# Point defects in crystals that contain magnesium: maximum atomic spin moment, gap between filled and empty levels, maximum shift of a host atom and outward shift of the neighbours

The table below lists maximum atomic spin moment, gap between filled and empty levels, maximum shift of a host atom and outward shift of the neighbours for 10 point defects in crystals that contain magnesium. All values were calculated with PBE in the unnamed code.

```json
[
  {"crystal": "Mg2SiO4", "crystal structure": "spinel", "defect": "Si vacancy, cell of 55 atoms", "max. spin moment of an atom (μB)": 0.6, "gap between filled and empty levels (eV)": 0.00, "max. shift of a host atom (Å)": 0.34, "mean outward shift of neighbours (Å)": 0.341},
  {"crystal": "Mg2SiSnN4", "crystal structure": "I-4", "defect": "Si vacancy, cell of 39 atoms", "max. spin moment of an atom (μB)": 0.6, "gap between filled and empty levels (eV)": 0.17, "max. shift of a host atom (Å)": 0.44, "mean outward shift of neighbours (Å)": 0.433},
  {"crystal": "MgZn4CdO6", "crystal structure": "Cm", "defect": "Zn vacancy (site 1 of 4), cell of 35 atoms", "max. spin moment of an atom (μB)": 0.2, "gap between filled and empty levels (eV)": 0.00, "max. shift of a host atom (Å)": 0.40, "mean outward shift of neighbours (Å)": 0.328},
  {"crystal": "Mg3Zn2O5", "crystal structure": "R-3m", "defect": "Zn vacancy, cell of 39 atoms", "max. spin moment of an atom (μB)": 0.2, "gap between filled and empty levels (eV)": 0.00, "max. shift of a host atom (Å)": 0.10, "mean outward shift of neighbours (Å)": 0.090},
  {"crystal": "MgZnGe4O10", "crystal structure": "Amm2", "defect": "Zn-on-Ge antisite (site 2 of 2), cell of 48 atoms", "max. spin moment of an atom (μB)": 0.3, "gap between filled and empty levels (eV)": 0.00, "max. shift of a host atom (Å)": 0.31, "mean outward shift of neighbours (Å)": 0.117},
  {"crystal": "Mg3ZnO4", "crystal structure": "Cmmm", "defect": "Mg vacancy (site 1 of 2), cell of 31 atoms", "max. spin moment of an atom (μB)": 0.2, "gap between filled and empty levels (eV)": 0.00, "max. shift of a host atom (Å)": 0.15, "mean outward shift of neighbours (Å)": 0.131},
  {"crystal": "MgCd2Te2S", "crystal structure": "I-4m2", "defect": "Te-on-Cd antisite, cell of 30 atoms", "max. spin moment of an atom (μB)": 0.5, "gap between filled and empty levels (eV)": 0.06, "max. shift of a host atom (Å)": 0.36, "mean outward shift of neighbours (Å)": 0.121},
  {"crystal": "Li2MgMn3O8", "crystal structure": "R-3m", "defect": "Li-on-Mn antisite, cell of 28 atoms", "max. spin moment of an atom (μB)": 2.4, "gap between filled and empty levels (eV)": 0.00, "max. shift of a host atom (Å)": 0.18, "mean outward shift of neighbours (Å)": 0.129},
  {"crystal": "MgZn2S3", "crystal structure": "R3m", "defect": "Zn vacancy (site 1 of 4), cell of 35 atoms", "max. spin moment of an atom (μB)": 0.3, "gap between filled and empty levels (eV)": 0.00, "max. shift of a host atom (Å)": 0.13, "mean outward shift of neighbours (Å)": 0.066},
  {"crystal": "ScAlMgO4", "crystal structure": "R3m", "defect": "Al vacancy, cell of 27 atoms", "max. spin moment of an atom (μB)": 0.4, "gap between filled and empty levels (eV)": 0.00, "max. shift of a host atom (Å)": 0.48, "mean outward shift of neighbours (Å)": 0.204}
]
```

For maximum shift of a host atom, the Al vacancy in ScAlMgO4 is at the top with 0.48 Å. The Zn vacancy in Mg3Zn2O5 is at the bottom with 0.10 Å. Crystals with a larger maximum shift of a host atom mostly have a larger outward shift of the neighbours as well. It is a tendency, not a strict rule. Compare the Zn-on-Ge antisite in MgZnGe4O10 with the Mg vacancy in Mg3ZnO4. The Zn-on-Ge antisite in MgZnGe4O10 has the larger maximum shift of a host atom of the two, 0.31 Å against 0.15 Å. Its outward shift of the neighbours is still smaller, 0.117 Å against 0.131 Å. Likewise, the Al vacancy in ScAlMgO4 and the Si vacancy in Mg2SiO4 do not follow it. For maximum shift of a host atom, the Al vacancy in ScAlMgO4 comes out at 0.48 Å and the Si vacancy in Mg2SiO4 at 0.34 Å, so the Al vacancy in ScAlMgO4 has the larger maximum shift of a host atom. For outward shift of the neighbours, the Al vacancy in ScAlMgO4 gives 0.204 Å and the Si vacancy in Mg2SiO4 gives 0.341 Å, so the outward shift of the neighbours of the Al vacancy in ScAlMgO4 is smaller. The 5 crystals that contain zinc have a mean maximum shift of a host atom of 0.22 Å. The others average 0.36 Å.